### Maximum shift of a host atom and density of states near the Fermi level for point defects in crystals that contain titanium

Listed here are 6 point defects in crystals that contain titanium with their maximum shift of a host atom and density of states near the Fermi level. I obtained every value from r2SCAN calculations run in the unnamed code.

```
crystal     crystal structure                                      defect  max. shift of a host atom (Å)  DOS within 0.4 eV of the Fermi level (states/eV per atom)
Ti3PtSi4                   Pm         Ti-on-Pt antisite, cell of 32 atoms                           0.16                                                        0.5
Hf3TiN4                  C2/m  Hf vacancy (site 3 of 4), cell of 47 atoms                           0.15                                                        0.3
TiSi2                    Cmcm                Ti vacancy, cell of 29 atoms                           0.16                                                        0.3
TiNbAl12W2               Pmmm                 W vacancy, cell of 31 atoms                           0.10                                                        0.2
Ba2TiRuO6              P4/mmm  O vacancy (next to 2 Ru), cell of 39 atoms                           0.10                                                        0.2
Hf2Ti2C3N                R-3m                Ti vacancy, cell of 31 atoms                           0.14                                                        0.2
```

I see a general tendency for density of states near the Fermi level and maximum shift of a host atom to increase together.